Values of density of states near the Fermi level, mean nearest-neighbour distance, density and Fermi velocity are given for 15 crystals of two elements. All were calculated with PBE in Quantum ESPRESSO.

```
crystal,structure,DOS within 0.2 eV of the Fermi level (states/eV per atom),mean nearest-neighbour distance (Å),density (g/cm³),mean Fermi velocity (×10⁵ m/s)
Ti3Ga,P4/mmm,1.500,2.78,5.33,2.314
La3Ga,Cu3Au type,1.339,3.50,6.65,3.141
CoO,P4_2/mmc,1.205,1.88,6.44,1.462
IrSi,CsCl type,1.152,2.60,13.50,3.300
RhRu3,R-3m,1.087,2.68,12.16,5.484
TaAl2,fluorite,1.065,2.71,6.36,3.587
CuIr,Cmmm,1.040,2.59,15.51,4.092
BiS,rock salt,0.751,2.97,7.62,8.084
TiGa,P4/mmm,0.712,2.81,6.21,4.182
NiGe,CsCl type,0.535,2.58,8.28,6.309
GaP,P4/mmm,0.510,2.79,5.03,11.018
ZrSi,Cmmm,0.490,2.74,5.44,4.326
ZrAl2,P6/mmm,0.402,2.71,4.44,6.214
ScB2,P6/mmm,0.310,2.05,3.67,5.955
AlAs,NiAs type,0.197,2.65,4.56,6.842
```

The mean nearest-neighbour distance is largest for La3Ga (3.50 Å) and smallest for CoO (1.88 Å). The data give no consistent trend of mean nearest-neighbour distance with density of states near the Fermi level.